We start from a table of 11 crystals of space group P4/mmm. The columns give the formation energy, density and mean nearest-neighbour distance, which were obtained from SevenNet-0 calculations run in SevenNet 0.13.0. The mean atomic mass listed here follows from the formula and does not depend on the calculations.

```
crystal     formation energy (eV/atom)  density (g/cm³)  mean nearest-neighbour distance (Å)  mean atomic mass (u)
Ca2TaAlO6                       -3.028              5.4                               2.0551                    38
CaHf2PbO6                       -2.936              8.3                               2.2223                    70
Cs2LaTa2O8                      -2.618              6.3                               2.3135                    69
LaNbPb2O6                       -1.940              7.5                               2.2701                    74
Li4BrCl3                        -1.552              2.4                               2.8418                    27
ZrHfCN                          -1.393              9.9                               2.3167                    74
K2AlAuI6                        -0.906              4.5                               3.0097                   106
CoRuSi4                         -0.434              5.4                               2.3536                    45
NiSiGe                          -0.305              6.1                               2.4086                    53
Al2CoCuRu2                      -0.286              8.1                               2.5495                    63
FePd                            -0.071              9.8                               2.6899                    81
```

If we sort by mean nearest-neighbour distance, K2AlAuI6 comes out on top with 3.0097 Å and Ca2TaAlO6 ends up last with 2.0551 Å. Now compare formation energy with mean nearest-neighbour distance. On the whole, the crystals with a higher formation energy are also the ones whose mean nearest-neighbour distance is larger. A departure from this is found for CoRuSi4 and Li4BrCl3. Although the formation energy of CoRuSi4 is higher (-0.434 eV/atom versus -1.552 eV/atom), its mean nearest-neighbour distance is smaller (2.3536 Å versus 2.8418 Å).